Crystals that contain yttrium: volume per atom and density

Calculated with MACE-MPA-0 in MACE 0.3.16: volume per atom and density of 14 crystals that contain yttrium. No calculation went into the mean atomic mass. It is taken from the formula.

| crystal | structure | volume per atom (Å³) | mean atomic mass (u) | density (g/cm³) |
|---|---|---|---|---|
| YAl7N8 | P4/mmm | 9.559 | 24.4 | 4.23 |
| YSc4InN6 | Amm2 | 14.291 | 39.0 | 4.53 |
| Y3ScO6 | R-3 | 14.495 | 40.8 | 4.67 |
| LaYH2O4 | Pm | 12.499 | 36.7 | 4.88 |
| CsYTi2O6 | P4/mmm | 12.445 | 41.4 | 5.52 |
| Y2HfO5 | Cmcm | 15.886 | 54.5 | 5.70 |
| BaCaYBiO6 | F-43m | 16.077 | 57.1 | 5.90 |
| LaLu2YB16 | Pm | 10.214 | 37.5 | 6.10 |
| YGaIn2As4 | Pmm2 | 23.062 | 86.0 | 6.19 |
| YAlCo3Si | P-6m2 | 14.137 | 53.5 | 6.28 |
| Y2GaSn2As | Amm2 | 23.924 | 93.3 | 6.48 |
| YGa2InN4 | I-4m2 | 12.147 | 49.9 | 6.82 |
| YScTa2O8 | C2 | 12.002 | 52.0 | 7.19 |
| YRh2 | cubic Laves | 18.252 | 98.2 | 8.94 |

Mostly, the volume per atom is larger in crystals whose mean atomic mass is higher. YScTa2O8 and YSc4InN6 go against this. YScTa2O8 has the higher mean atomic mass (52.0 u against 39.0 u), yet its volume per atom is smaller: 12.002 Å³ against 14.291 Å³. The same break shows for YAlCo3Si against Y3ScO6. With the higher mean atomic mass, 53.5 u against 40.8 u, YAlCo3Si still has a volume per atom that is smaller, 14.137 Å³ against 14.495 Å³. 23.924 Å³ for Y2GaSn2As is the largest volume per atom listed. The smallest is 9.559 Å³, for YAl7N8. Mean volume per atom: 19.711 Å³ for the 3 crystals that contain gallium, 13.623 Å³ for the others.

These results say nothing about whether each crystal can be made. A few exist only on paper.